The table lists the density and lattice parameter a of 12 crystals with the antifluorite structure, calculated with PBE in VASP 6.6.1. The mean atomic mass is not a result of the calculations. It follows directly from the formula.

| crystal | density (g/cm³) | mean atomic mass (u) | a (Å) |
|---|---|---|---|
| Tl2Pb | 9.4 | 205.3 | 7.59 |
| Tl2Se | 7.5 | 162.6 | 7.57 |
| Sb2Se | 6.2 | 107.5 | 7.00 |
| Cd2Te | 6.1 | 117.5 | 7.28 |
| Y2Te | 5.5 | 101.8 | 7.18 |
| Cu2Cl | 5.2 | 54.2 | 5.93 |
| Ge2P | 4.8 | 58.7 | 6.25 |
| Ga2Se | 4.5 | 72.8 | 6.88 |
| K2Pt | 4.0 | 91.1 | 7.68 |
| Ga2S | 3.8 | 57.2 | 6.70 |
| Si2Br | 3.1 | 45.4 | 6.62 |
| Mg2H | 1.6 | 16.5 | 5.89 |

A higher mean atomic mass mostly goes with a larger lattice parameter a in this table. Compare Cd2Te with K2Pt. The mean atomic mass of Cd2Te is higher (117.5 u against 91.1 u), while its lattice parameter a is smaller (7.28 Å against 7.68 Å). For the lattice parameter a, the extremes are K2Pt at 7.68 Å and Mg2H at 5.89 Å.